# Band gaps of crystals that contain aluminium

We ran PBE+D3 calculations in Quantum ESPRESSO 7.5 on 12 crystals that contain aluminium, and the table shows the resulting band gaps. The crystal structures used here had been relaxed beforehand with PBE. Unlike the other columns, the mean atomic mass comes straight from the formula rather than from the calculations.

\begin{tabular}{lrr}
\hline
crystal & band gap (eV) & mean atomic mass (u) \\
\hline
Al2O3 (R-3) & 5.7 & 20 \\
RbKAl2Ge2O8 (P3) & 3.8 & 32 \\
AlInCu2O4 (P312) & 0.8 & 42 \\
AlInCu2O4 (P-31m) & 0.9 & 42 \\
LaAl2BiO6 (I-42m) & 2.6 & 50 \\
AlGaIn2AsP3 (Pmm2) & 0.8 & 62 \\
AlIn3P4 (Pmm2) & 0.9 & 62 \\
AlGa2As3 (Imm2) & 0.6 & 65 \\
Al2Ga2InAs5 (Imm2) & 0.4 & 68 \\
AlGaInAs3 (Imm2) & 0.3 & 73 \\
AlGaBiP (Pmm2) & 0.0 & 84 \\
AlIn3Sb4 (Pmm2) & 0.0 & 107 \\
\hline
\end{tabular}

- Crystals with a higher mean atomic mass mostly have a smaller band gap, although the trend is not strict.
- AlIn3P4 and AlInCu2O4 (P312) break the pattern: AlIn3P4 has the higher mean atomic mass of the two (62 u versus 42 u), and still its band gap (0.9 eV) is larger than that of AlInCu2O4 (P312) (0.8 eV).
- Averaged over the 5 crystals that contain oxygen, the band gap is 2.8 eV, compared with 0.4 eV for the rest.